Density of states near the Fermi level, volume per atom and density in a set of crystals that contain titanium

This table covers density of states near the Fermi level, volume per atom and density for 11 crystals that contain titanium. The numbers come from calculations. They were run in SIESTA with LDA.

| crystal | DOS within 0.2 eV of the Fermi level (states/eV per atom) | volume per atom (Å³) | density (g/cm³) |
|---|---|---|---|
| TiTa (R-3m) | 1.471 | 16.90 | 11.2 |
| Ti5Te4 (I4/m) | 0.708 | 20.48 | 6.8 |
| TiWTe4 (Cm) | 0.673 | 24.75 | 8.3 |
| Hf2Ti2N3 (R3m) | 0.651 | 11.51 | 10.2 |
| HfTi3Ge4 (Pmmm) | 0.528 | 15.91 | 8.0 |
| TiTa2VSi4 (Pmm2) | 0.462 | 14.38 | 8.3 |
| LiTi3Se6 (P-3m1) | 0.431 | 19.31 | 5.4 |
| Hf2Ti3N5 (I4/mmm) | 0.387 | 10.05 | 9.4 |
| HfTiSi3Ge (C2) | 0.332 | 14.95 | 7.1 |
| Hf2Ti2NbN5 (Cm) | 0.305 | 10.26 | 10.0 |
| CdTiO3 (cubic perovskite) | 0.095 | 11.02 | 6.3 |

There is a trend here. Where the density of states near the Fermi level is higher, the volume per atom is mostly larger as well. Not every pair fits. Hf2Ti2N3 has the higher density of states near the Fermi level, 0.651 states/eV per atom compared with 0.431 states/eV per atom for LiTi3Se6. Its volume per atom, 11.51 Å³, is smaller than the 19.31 Å³ of LiTi3Se6.